Listed below are 14 films that contain carbon together with their mean nearest-neighbour distance, ionisation energy, electron affinity and surface energy. These values were obtained from calculations with PBEsol performed in VASP 6.6.1.

| crystal | crystal structure | film | mean nearest-neighbour distance (Å) | ionisation energy (eV) | electron affinity (eV) | surface energy (J/m²) |
|---|---|---|---|---|---|---|
| ZrSiC2(10-10) | P6_3mc | 8.5 Å | 1.92 | 3.2 | 2.95 | 1.293 |
| HfC(110) | zinc blende | 3.5 Å | 2.05 | 3.8 | 3.19 | 2.101 |
| HfTiC2(10-10) | R-3m | 3.6 Å | 2.09 | 3.9 | 3.47 | 3.146 |
| Ga4C3(11-20) | R-3m | 6.7 Å | 1.95 | 4.2 | 3.43 | 1.395 |
| TiSiC2(11-20) | P3m1 | 4.9 Å | 1.87 | 4.3 | 3.87 | 2.233 |
| Si2Ge2SnC(100) | Imm2 | 3.6 Å | 2.13 | 4.8 | 4.01 | 0.734 |
| Si2GeC(11-20) | P3m1 | 3.4 Å | 1.92 | 4.9 | 4.35 | 0.519 |
| Si4GeC3(010) | Cm | 6.4 Å | 1.89 | 4.9 | 4.31 | 1.168 |
| NaC(110) | I4_1/acd | 11.8 Å | 1.90 | 4.9 | 1.83 | 0.460 |
| CdSiTeC(11-20) | R3m | 5.8 Å | 2.06 | 5.2 | 4.49 | 0.548 |
| KLaC2O6(010) | Cm | 10.4 Å | 1.54 | 6.2 | 2.11 | 0.326 |
| Si2CSO(010) | Cc | 9.3 Å | 1.77 | 6.2 | 4.23 | 1.132 |
| LaCN2Cl(010) | P2_1/m | 4.0 Å | 1.78 | 6.5 | 2.81 | 0.467 |
| CO2(0001) | P3_121 | 4.6 Å | 1.29 | 9.3 | 3.86 | -0.733 |

Among these crystals, CO2(0001) had the smallest mean nearest-neighbour distance (1.29 Å) and Si2Ge2SnC(100) the largest (2.13 Å). The mean nearest-neighbour distance and the ionisation energy tended to move in opposite directions: where the mean nearest-neighbour distance was larger, the ionisation energy was usually lower.

An exception to this tendency was Si2Ge2SnC(100): its mean nearest-neighbour distance was larger than that of ZrSiC2(10-10) (2.13 Å against 1.92 Å), yet its ionisation energy was higher (4.8 eV against 3.2 eV). A further exception was CdSiTeC(11-20), which had a larger mean nearest-neighbour distance than TiSiC2(11-20) (2.06 Å against 1.87 Å), yet its ionisation energy of 5.2 eV was higher than that of TiSiC2(11-20), at 4.3 eV.